We calculate the density, formation energy and volume per atom of 10 crystals that contain gold with r2SCAN, using the unnamed plane-wave code, and collect the results below. Unlike the other columns, the mean atomic mass follows from the formula rather than from the calculations. Calculations of this kind do not show whether all of these crystals can be made, and some of them exist only on paper.

| crystal | structure | mean atomic mass (u) | density (g/cm³) | formation energy (eV/atom) | volume per atom (Å³) |
|---|---|---|---|---|---|
| InAu6Sn | P-6m2 | 176.9 | 15.527 | -0.06 | 18.9 |
| Cu3Au | P6_3/mmc | 96.9 | 12.360 | -0.04 | 13.0 |
| AuSn | P4/mmm | 157.8 | 12.023 | 0.09 | 21.8 |
| HfAu2PbO4 | P-3m1 | 105.5 | 10.674 | -1.33 | 16.4 |
| In4Ni7Au | P2/m | 88.9 | 10.522 | -0.06 | 14.0 |
| CuAgAu4Sn6 | R3 | 139.3 | 10.373 | -0.07 | 22.3 |
| CoAuSi2 | Pmn2_1 | 78.0 | 9.251 | -0.03 | 14.0 |
| Cu3AuSn4 | C2 | 107.8 | 9.082 | -0.03 | 19.7 |
| ScAuSi | P-6m2 | 90.0 | 8.456 | -0.82 | 17.7 |
| CdAu2SnTe4 | I-42m | 141.9 | 7.082 | -0.20 | 33.3 |

Crystals with a larger volume per atom mostly have a higher mean atomic mass as well. Compare CuAgAu4Sn6 and InAu6Sn. The volume per atom of CuAgAu4Sn6 is larger, 22.3 Å³ against 18.9 Å³, yet its mean atomic mass of 139.3 u is lower than the 176.9 u of InAu6Sn. The 5 crystals that contain tin have a mean volume per atom of 23.2 Å³, the others 15.0 Å³. At 33.3 Å³, the volume per atom of CdAu2SnTe4 is the largest in the set. Cu3Au has the smallest, 13.0 Å³.